The work function and density of states near the Fermi level of films with (11-20) faces

I ran AM05 calculations in SIESTA 5.4.2 for 7 films with (11-20) faces, and the table gives the work function and density of states near the Fermi level that came out of them. The geometries were fixed in advance by a relaxation with r2SCAN, and these calculations used them as they were.

| crystal | crystal structure | film | work function (eV) | DOS within 0.2 eV of the Fermi level (states/eV per atom) |
|---|---|---|---|---|
| Ba2N(11-20) | R-3m | 9.8 Å | 0.4 | 0.38 |
| Nb2CS(11-20) | P6_3/mmc | 6.5 Å | 3.9 | 0.71 |
| Ti2GaC(11-20) | P6_3/mmc | 6.1 Å | 2.7 | 0.73 |
| TaAlSiC(11-20) | R3m | 6.1 Å | 3.8 | 0.42 |
| Al3CuPt(11-20) | P3m1 | 6.3 Å | 4.4 | 0.33 |
| ScCu2N2Cl(11-20) | P-6m2 | 4.8 Å | 4.5 | 0.77 |
| HfMoN2(11-20) | P-6m2 | 3.6 Å | 2.8 | 0.69 |

The work function ranges from 0.4 eV for Ba2N(11-20) to 4.5 eV for ScCu2N2Cl(11-20). There is no clear tendency linking the work functions and the densities of states near the Fermi level of these crystals.